# Crystals that contain gallium: mean nearest-neighbour distance, band gap and density

Here are 9 crystals that contain gallium with their mean nearest-neighbour distance, band gap and density. The values come from r2SCAN calculations run in VASP 6.6.1. The mean atomic mass is simply taken from each formula and isn't part of the calculated results.

```
crystal	structure	mean nearest-neighbour distance (Å)	mean atomic mass (u)	band gap (eV)	density (g/cm³)
GaInS3	I4/mcm	2.45	56	0.0	4.6
TaGa	P6_3/mmc	2.55	125	0.0	9.5
Sr4Al3GaGe4	P-6m2	2.79	66	0.0	4.3
Ga2BSbP2	I-4m2	2.28	56	0.0	4.7
GaIn2Sb2As	P3m1	2.66	103	0.0	5.5
Ga3InSb4	I-42m	2.68	101	0.2	5.5
Ga4SbP3	P-43m	2.42	62	0.7	4.6
GaAlP2	I-42d	2.37	40	1.9	3.2
Sc2GaInN4	C2/m	2.21	41	2.1	6.1
```

Mean atomic mass and mean nearest-neighbour distance tend to move together here. The crystals with a higher mean atomic mass mostly show a larger mean nearest-neighbour distance. TaGa and Sr4Al3GaGe4 go against this. TaGa has the higher mean atomic mass of the two (125 u against 66 u), yet its mean nearest-neighbour distance is smaller: 2.55 Å against 2.79 Å. Of all the crystals here, Sc2GaInN4 has the smallest mean nearest-neighbour distance, 2.21 Å, and Sr4Al3GaGe4 the largest, 2.79 Å. One caveat: these calculations say nothing about whether every crystal here can be made, and some are known only on paper.